### Calculated density of states near the Fermi level, Drude plasma energy, basal-plane product of resistivity and mean free path and Fermi velocity of crystals that contain titanium

The entries of the following table give the density of states near the Fermi level, Drude plasma energy, basal-plane product of resistivity and mean free path and Fermi velocity of 11 crystals that contain titanium, as computed with r2SCAN in the unnamed plane-wave code. The geometries were taken from an earlier relaxation with PBEsol.

```
crystal   structure  DOS within 0.2 eV of the Fermi level (states/eV per atom)  Drude plasma energy (eV)  basal-plane product of resistivity and mean free path (×10⁻¹⁶ Ω m²)  mean Fermi velocity (×10⁵ m/s)
TiMoGe          R3m                                                      0.772                     2.185                                                                 22.2                             1.9
TiMoC           R3m                                                      0.666                     3.369                                                                 14.9                             2.7
TiAlCu         I4mm                                                      0.638                     3.979                                                                 14.3                             3.3
TiAlNiRh       P4mm                                                      0.739                     4.372                                                                 13.0                             3.3
HfTiN2          R3m                                                      0.347                     4.551                                                                 13.0                             5.1
TiTaRu2      P4/mmm                                                      0.702                     4.707                                                                 11.3                             3.6
TiGaAgRu      I-4m2                                                      0.570                     4.665                                                                  9.5                             4.0
TiNbRu2      P4/mmm                                                      0.681                     4.838                                                                  9.3                             3.7
TiCoIr2        P4mm                                                      0.885                     4.333                                                                  8.3                             2.8
TiAlRhIr       P4mm                                                      0.718                     4.367                                                                  7.8                             3.3
Ti2InCu      I4/mmm                                                      1.161                     5.361                                                                  5.7                             3.6
```

- The Drude plasma energy ranges from 2.185 eV for TiMoGe to 5.361 eV for Ti2InCu.
- The Drude plasma energy and the Fermi velocity broadly rise together. Where the Drude plasma energy is higher, the Fermi velocity is usually higher too.
- The trend does not hold for every pair. For Ti2InCu the Drude plasma energy is 5.361 eV, higher than the 4.551 eV of HfTiN2, but the Fermi velocity of Ti2InCu is 3.6 ×10⁵ m/s, which is lower than the 5.1 ×10⁵ m/s found for HfTiN2.

Some of these crystals exist only on paper, and calculations of this kind do not reveal whether they can be made.